Calculated volume per atom, degree of spin polarisation near the Fermi level, maximum atomic spin moment and density of states near the Fermi level of crystals of three elements

The table below lists volume per atom, degree of spin polarisation near the Fermi level, maximum atomic spin moment and density of states near the Fermi level for 6 crystals of three elements. All values were calculated with HSEsol in the unnamed code.

<table>
<tr><th>crystal</th><th>structure</th><th>volume per atom (Å³)</th><th>degree of spin polarisation (%)</th><th>max. spin moment of an atom (μB)</th><th>DOS within 0.2 eV of the Fermi level (states/eV per atom)</th></tr>
<tr><td>Cr2AlN</td><td>P6_3/mmc</td><td>11.504</td><td>11.1</td><td>2.4</td><td>0.3</td></tr>
<tr><td>Fe2CoSn</td><td>F-43m</td><td>13.379</td><td>70.0</td><td>3.1</td><td>0.7</td></tr>
<tr><td>Fe2NiPt5</td><td>I4/mmm</td><td>13.944</td><td>34.7</td><td>3.8</td><td>0.4</td></tr>
<tr><td>Fe2CoPt5</td><td>I4/mmm</td><td>14.034</td><td>3.6</td><td>3.7</td><td>0.3</td></tr>
<tr><td>Fe2PdPt5</td><td>I4/mmm</td><td>14.314</td><td>21.8</td><td>3.8</td><td>0.4</td></tr>
<tr><td>MnFe2Pt5</td><td>I4/mmm</td><td>14.440</td><td>1.0</td><td>4.3</td><td>0.4</td></tr>
</table>

As a general tendency, the maximum atomic spin moment is larger in crystals whose volume per atom is larger. Compare Fe2CoPt5 and Fe2NiPt5: the volume per atom is larger for Fe2CoPt5 (14.034 Å³ against 13.944 Å³), while the maximum atomic spin moment of Fe2CoPt5 is smaller (3.7 μB against 3.8 μB). At the two ends of the volume per atom range sit MnFe2Pt5, with 14.440 Å³, and Cr2AlN, with 11.504 Å³.